# Band gaps of crystals of four elements

Here you will find calculated values of the band gaps for 19 crystals of four elements. The calculations were done with LDA in ABINIT. The crystal structures had been relaxed with PBEsol before these calculations were made. The mean atomic mass needs no calculation. It is given by the formula of each crystal.

```
crystal      structure  band gap (eV)  mean atomic mass (u)
Zr2NbCN2          I4mm          0.000                    53
NbW3C2N2          Pmm2          0.000                    87
ReW2S6O3          Cmmm          0.000                    66
TaRuWMo          F-43m          0.000                   140
Zr3Hf3CN5         P2/m          0.000                    74
AlGaCu2Se4         I-4          0.396                    67
MgCdTeSe          P3m1          0.640                    86
Ti4NiPt3Ge4      P-43m          0.734                    94
BaTi2SnO6         Pmm2          1.332                    45
K2TaNbO6         Fm-3m          1.765                    45
ZnAlInO4           R3m          1.892                    39
ZrTiPb2O6         I4mm          2.186                    65
Al2GaBiO6           Pm          2.333                    43
ZrTiPb2O6         P4mm          2.361                    65
Ba2ZrSnO6       P4/mmm          3.153                    58
Na2AlBS4           I-4          3.529                    27
BaC2S2N2          C2/c          3.713                    36
Sc2HfSiO7           Cm          4.507                    37
NaAlSi2O6         C2/c          5.245                    20
```

There is a tendency, with some exceptions, for the mean atomic mass to be lower in crystals where the band gap is larger. Compare Ti4NiPt3Ge4 with Zr2NbCN2. Although Ti4NiPt3Ge4 has the larger band gap (0.734 eV, against 0.000 eV for Zr2NbCN2), its mean atomic mass of 94 u is higher than the 53 u of Zr2NbCN2. Another case is ZrTiPb2O6 (P4mm), whose band gap of 2.361 eV is larger than the 1.332 eV of BaTi2SnO6, while its mean atomic mass, 65 u, is higher than the 45 u of BaTi2SnO6. For the 3 crystals in the table that contain tungsten, the band gap averages 0.000 eV, while the remaining crystals average 2.112 eV.